Minimum direct gaps of crystals that contain barium

This table reports calculated minimum direct gaps for 6 crystals that contain barium. The calculations were made with G0W0@r2SCAN in VASP. All structures had first been relaxed using r2SCAN. Unlike the other columns, the mean atomic mass was not calculated but derived from the formula of each crystal.

| crystal | mean atomic mass (u) | minimum direct gap (eV) |
|---|---|---|
| BaTiF6 (R-3m) | 37.40 | 8.67 |
| BaWO4 (I4_1/a) | 64.19 | 7.29 |
| Ba3HfSnO7 (I4mm) | 68.43 | 4.97 |
| BaYSe2F (P4/mmm) | 80.64 | 3.34 |
| BaWS4 (I4_1/a) | 74.90 | 3.03 |
| BaWSe4 (I4_1/a) | 106.18 | 2.22 |

- Crystals with a larger minimum direct gap mostly have a lower mean atomic mass.
- BaYSe2F does not fit this tendency: its minimum direct gap is larger than that of BaWS4 (3.34 eV against 3.03 eV), yet its mean atomic mass is higher (80.64 u against 74.90 u).
- The minimum direct gap decreases steadily along BaWO4 7.29 eV, BaWS4 3.03 eV, BaWSe4 2.22 eV, where only one element changes, descending one group.